The table lists 13 crystals of space group Pm with their minimum direct gaps. We calculated these values with RPBE, using GPAW. Structural relaxation preceded these calculations and used PBEsol. Unlike the other columns, the mean atomic mass comes from the formula.

```
crystal         mean atomic mass (u)  minimum direct gap (eV)
Al5Ga2InSb2As6                    68                     0.74
CrSnO5                            36                     1.15
CdZnS2                            60                     1.55
Si2GeSn3N8                        43                     1.31
MoSnO5                            42                     1.15
HfTi3O8                           38                     3.26
Al5Ga2InAs6P2                     56                     1.37
Al6Sb5As                          70                     0.83
Hf3Si2GeN8                        55                     2.09
AlGa3SbAs2P                       67                     0.62
Al2GaInAs3P                       62                     1.21
ZrZnAl2N4                         33                     2.53
ZrTi3O8                           30                     3.26
```

We observe an inverse trend between the minimum direct gap and the mean atomic mass. Exceptions may occur. The trend does not hold for CdZnS2 and CrSnO5. CdZnS2 has a minimum direct gap of 1.55 eV, which is larger than the 1.15 eV of CrSnO5. Its mean atomic mass of 60 u is still higher than the 36 u of CrSnO5. The mean minimum direct gap is 0.73 eV over the 3 crystals that contain antimony. It is 1.89 eV over the remaining crystals.